Elastic constant C44, transverse speed of sound, elastic constant C11 and mean nearest-neighbour distance for a set of crystals that contain nickel

Below are the elastic constant C44, transverse speed of sound, elastic constant C11 and mean nearest-neighbour distance of 6 crystals that contain nickel. All values come from SevenNet-l3i5 calculations run in SevenNet 0.13.0.

```
crystal                C44 (GPa)  transverse speed of sound (km/s)  C11 (GPa)  mean nearest-neighbour distance (Å)
TiNiSi (half-Heusler)      58.71                              3.25     255.28                                2.407
Al3NiPtRh (P4mm)           63.73                              1.82     196.44                                2.561
CoNi2Pt12 (I4/m)          104.17                              1.93     336.99                                2.725
FeNi3 (Cu3Au type)        119.39                              3.14     266.04                                2.502
MnFeCo3Ni3 (P4mm)         125.90                              3.02     182.91                                2.456
Co2Ni5Pt (P4/mmm)         137.95                              2.96     386.01                                2.499
```

Crystals with a higher transverse speed of sound mostly have a smaller mean nearest-neighbour distance, though not in every case. For CoNi2Pt12 and Al3NiPtRh, things go the other way: CoNi2Pt12 leads in transverse speed of sound with 1.93 km/s against 1.82 km/s, but its mean nearest-neighbour distance is larger, at 2.725 Å compared with 2.561 Å. The largest mean nearest-neighbour distance in the table belongs to CoNi2Pt12, at 2.725 Å, and the smallest to TiNiSi, at 2.407 Å.